## Computed volume per atom and elastic constant C11 of selected crystals that contain carbon

Listed here are 16 crystals that contain carbon with their volume per atom and elastic constant C11. I obtained every value from PET-MAD-S 1.6 calculations run in UPET.

| crystal | structure | volume per atom (Å³) | C11 (GPa) |
|---|---|---|---|
| Li4Cd2CS2 | P4/mmm | 15.6 | 96.8 |
| GePb6C5 | R3 | 20.9 | 131.9 |
| HfSi4C5 | I-4 | 11.3 | 335.0 |
| Y3CF5 | P-62m | 14.4 | 70.3 |
| HfTa3C4 | P4/mmm | 11.4 | 438.8 |
| Zr2VCN2 | P3m1 | 11.2 | 417.6 |
| Zr4SiC3 | P6_3/mmc | 14.8 | 310.5 |
| NbVPC | P-6m2 | 12.4 | 363.9 |
| WSiC2 | R3m | 11.4 | 403.4 |
| Zr4CN3 | Pm-3m | 12.4 | 484.1 |
| Ta2C | P-31m | 13.7 | 422.6 |
| TaNbWC3 | I4mm | 10.9 | 465.4 |
| SiPbC2 | P3m1 | 14.2 | 277.3 |
| Hf2NbC2N | P3m1 | 11.9 | 450.5 |
| Ge2SnPb5C4 | P3m1 | 22.2 | 84.9 |
| Al2TeC | R3m | 19.2 | 169.5 |

At the top end of volume per atom is Ge2SnPb5C4 with 22.2 Å³. At the bottom end is TaNbWC3 with 10.9 Å³. I see a general tendency for the volume per atom to decrease as the elastic constant C11 increases. Zr4CN3 and Zr2VCN2 go against this: Zr4CN3 has the higher elastic constant C11 of the two (484.1 GPa against 417.6 GPa), yet its volume per atom is larger (12.4 Å³ against 11.2 Å³). There is a further exception in my results. For Ta2C I obtain an elastic constant C11 of 422.6 GPa and a volume per atom of 13.7 Å³, whereas for HfSi4C5 the values are 335.0 GPa and 11.3 Å³. So Ta2C has the higher elastic constant C11, yet its volume per atom is larger than that of HfSi4C5. Mean volume per atom: 19.1 Å³ for the 3 crystals that contain lead, 13.1 Å³ for the rest.